# Calculated Debye temperature and longitudinal speed of sound of crystals of two elements

We consider 9 crystals of two elements. Their Debye temperature and longitudinal speed of sound, given in the table, are results of MEAM calculations carried out in LAMMPS. The mean atomic mass in the table is not a result of the calculations. It follows directly from the chemical formula.

```
crystal   structure  mean atomic mass (u)  elastic Debye temperature (K)  longitudinal speed of sound (km/s)
ZrAg           R-3m                  99.5                            250                                4.15
NiPd3    Cu3Au type                  94.5                            312                                4.87
Cu5Pt          P2/m                  85.5                            298                                4.40
Co5Pd3         Amm2                  76.7                            517                                6.70
Ni3Pd      P6_3/mmc                  70.6                            411                                5.47
Co5Pd        P4/mmm                  66.8                            479                                6.09
Co2Ni5         Immm                  58.8                            476                                5.96
CoNi5          C2/m                  58.7                            484                                5.99
MgAl7         P-6m2                  26.6                            426                                6.45
```

Among these crystals, Co5Pd3 has the highest longitudinal speed of sound and ZrAg the lowest. A higher longitudinal speed of sound is generally accompanied by a higher Debye temperature in this table. Consider, as a counterexample, MgAl7 and CoNi5. The longitudinal speed of sound is 6.45 km/s for MgAl7 and 5.99 km/s for CoNi5, whereas the Debye temperature is 426 K and 484 K, so the Debye temperature of MgAl7 is lower despite its higher longitudinal speed of sound. The mean longitudinal speed of sound is 6.19 km/s among the 4 crystals that contain cobalt and 5.07 km/s among the rest.